This page lists the volume per atom, formation energy and shear modulus of 10 crystals that contain hafnium. I calculated all values with SevenNet-l3i5 in SevenNet.

| crystal | volume per atom (Å³) | formation energy (eV/atom) | shear modulus (GPa) |
|---|---|---|---|
| HfTi2SiO8 (P2/m) | 10.498 | −2.98 | 106 |
| HfGeO4 (Pc) | 10.728 | −2.54 | 88 |
| HfMo4N5 (C2/m) | 10.876 | −0.56 | 45 |
| Hf2SiGe3N8 (Cm) | 11.185 | −0.57 | 70 |
| Hf2SiSnO8 (Pmmm) | 11.613 | −2.67 | 97 |
| Hf4SiGeN8 (C2/m) | 12.017 | −1.13 | 71 |
| Sr2HfSnO6 (P4/m) | 13.874 | −2.81 | 90 |
| Hf7TiC5 (Cm) | 15.139 | −0.81 | 83 |
| HfC (zinc blende) | 16.029 | −0.38 | 41 |
| Sc3ZrHf4Si4Ge4 (Cm) | 18.268 | −0.78 | 50 |

Of all entries, HfC has the highest formation energy, at −0.38 eV/atom, and HfTi2SiO8 has the lowest, at −2.98 eV/atom. Where the shear modulus is higher, the formation energy is usually lower.

One exception is Hf2SiGe3N8: its shear modulus is higher than that of Sc3ZrHf4Si4Ge4 (70 GPa against 50 GPa), yet its formation energy is higher (−0.57 eV/atom against −0.78 eV/atom). Of the entries, 4 contain oxygen. Their mean formation energy is −2.75 eV/atom, while the other crystals come to −0.70 eV/atom.

Keep in mind that some of these crystals exist only on paper. Whether all of them can be made is not something these calculations show.